**Crystals that contain titanium: shear modulus and elastic constant C12**

Below are the calculated shear modulus and elastic constant C12 of 11 crystals that contain titanium. All values were obtained with PBE in VASP.

```
crystal       structure  shear modulus (GPa)  C12 (GPa)
TiSnPb2O6          P4mm                29.71         92
Ti3Sn        Cu3Au type                37.87        107
BaTiAl2O6           R-3                52.28         77
TiOsTe     half-Heusler                60.45        120
TiMnCo2         Heusler                80.03        136
TiAlN2            P-4m2                82.90         94
TiSnPb2O6        P4/mmm                83.23        102
TiNbRu2          P4/mmm                85.25        147
Ca2ZrTiO6        P4/mmm                91.47        131
TiRh3        Cu3Au type               126.54        177
TiMoN2            P-3m1               214.42        177
```

- In most cases, a higher shear modulus goes with a higher elastic constant C12.
- The tendency does not hold for TiAlN2 and Ti3Sn. The shear modulus of TiAlN2 is higher, 82.90 GPa against 37.87 GPa, but its elastic constant C12, 94 GPa, is lower than that of Ti3Sn, 107 GPa.
- The highest shear modulus in the table belongs to TiMoN2, at 214.42 GPa. The lowest shear modulus belongs to TiSnPb2O6 (P4mm), at 29.71 GPa.
- Averaged over the 3 crystals that contain tin, the shear modulus is 50.27 GPa, against 99.17 GPa for the rest.